Effective hole masses for a set of crystals of space group P3m1 that contain carbon

The table lists the effective hole masses of 6 crystals of space group P3m1 that contain carbon, calculated with PBE in Quantum ESPRESSO. The crystal structures used here had previously been relaxed with PBEsol. Unlike the other columns, the mean atomic mass is determined by the formula alone and was not calculated.

| crystal | mean atomic mass (u) | hole mass (mₑ) |
|---|---|---|
| TiSiC2 | 25.0 | 0.34 |
| Al2CS | 24.5 | 0.53 |
| Si5SnC6 | 27.6 | 0.62 |
| HfSi5C6 | 32.6 | 0.80 |
| Si4SnC5 | 29.1 | 0.60 |
| TiGeC2 | 36.1 | 1.30 |

A higher mean atomic mass is, for most entries, accompanied by a larger effective hole mass. One exception concerns TiSiC2 and Al2CS. The mean atomic mass is higher for TiSiC2 (25.0 u) than for Al2CS (24.5 u), whereas the effective hole mass is smaller for TiSiC2 (0.34 mₑ) than for Al2CS (0.53 mₑ). TiGeC2 and TiSiC2 mark the two ends of the effective hole mass range, at 1.30 mₑ and 0.34 mₑ respectively.